Computed Young's modulus, mean nearest-neighbour distance and bulk modulus of crystals of space group F-43m

The table lists the Young's modulus, mean nearest-neighbour distance and bulk modulus of 8 crystals of space group F-43m, calculated with PBEsol in the unnamed plane-wave code.

```
crystal    Young's modulus (GPa)  mean nearest-neighbour distance (Å)  bulk modulus (GPa)
ZrNi4Cu                      245                                 2.47               200.1
ZrHfAl4                      234                                 2.78               122.2
TiNi4SiO8                    185                                 1.82               208.3
Fe2CoSn                      184                                 2.55               186.0
Fe2CoPb                      131                                 2.60               162.1
Ga7InSb8                      68                                 2.66                49.5
MgIn4HgS8                     62                                 2.53                70.9
PtTeS                         57                                 2.48                46.3
```

The Young's modulus peaks at 245 GPa for ZrNi4Cu and bottoms out at 57 GPa for PtTeS. Crystals with a higher bulk modulus mostly have a higher Young's modulus as well. Compare Fe2CoSn with ZrHfAl4: Fe2CoSn has the higher bulk modulus (186.0 GPa versus 122.2 GPa) but the lower Young's modulus (184 GPa versus 234 GPa).